The table lists the maximum zone-centre phonon frequency without LO shift, mean nearest-neighbour distance and minimum optical phonon frequency of 17 crystals that contain indium, calculated with PET-OMat-S in UPET.

| crystal | max. phonon at Γ, no LO shift (cm⁻¹) | mean nearest-neighbour distance (Å) | min. optical phonon at Γ (cm⁻¹) |
|---|---|---|---|
| In3BN4 (R-3m) | 610 | 2.20 | −613.1 |
| TiInO3 (R3c) | 613 | 2.01 | −155.4 |
| BaTiInSi2 (Cmmm) | 427 | 2.74 | −32.4 |
| GaIn2Sb3 (P3m1) | 191 | 2.78 | 24.9 |
| In2SbAs (R3m) | 191 | 2.73 | 33.1 |
| AlIn2AsP2 (P3m1) | 361 | 2.52 | 44.7 |
| AlIn3P4 (Cm) | 383 | 2.48 | 55.2 |
| InPd2Sb (Pmn2_1) | 176 | 2.72 | 60.8 |
| InB5P6 (Cm) | 777 | 2.01 | 61.1 |
| In2Ni (I4/mcm) | 193 | 2.73 | 64.1 |
| InCoAgPd (P3m1) | 216 | 2.71 | 65.7 |
| MgIn2Se2S2 (C2) | 311 | 2.53 | 68.2 |
| InFeBi2O6 (R3) | 590 | 2.12 | 82.6 |
| InFe2Co4Ge (P4/nmm) | 272 | 2.50 | 84.7 |
| Al2GaInNi4 (Pmmm) | 339 | 2.51 | 87.1 |
| In4C3N (Pm-3m) | 465 | 2.39 | 118.0 |
| ScInB2O6 (R-3) | 1193 | 1.54 | 171.0 |

GaIn2Sb3 has the largest mean nearest-neighbour distance, 2.78 Å, while ScInB2O6 has the smallest, 1.54 Å. As the maximum zone-centre phonon frequency without LO shift increases, the mean nearest-neighbour distance mostly decreases. Compare BaTiInSi2 with InFe2Co4Ge: the maximum zone-centre phonon frequency without LO shift is 427 cm⁻¹ against 272 cm⁻¹, while the mean nearest-neighbour distance is 2.74 Å against 2.50 Å, so BaTiInSi2 has the larger mean nearest-neighbour distance despite the higher maximum zone-centre phonon frequency without LO shift.

Phonon frequencies below zero in this table are imaginary frequencies and mark the structure as unstable in this form.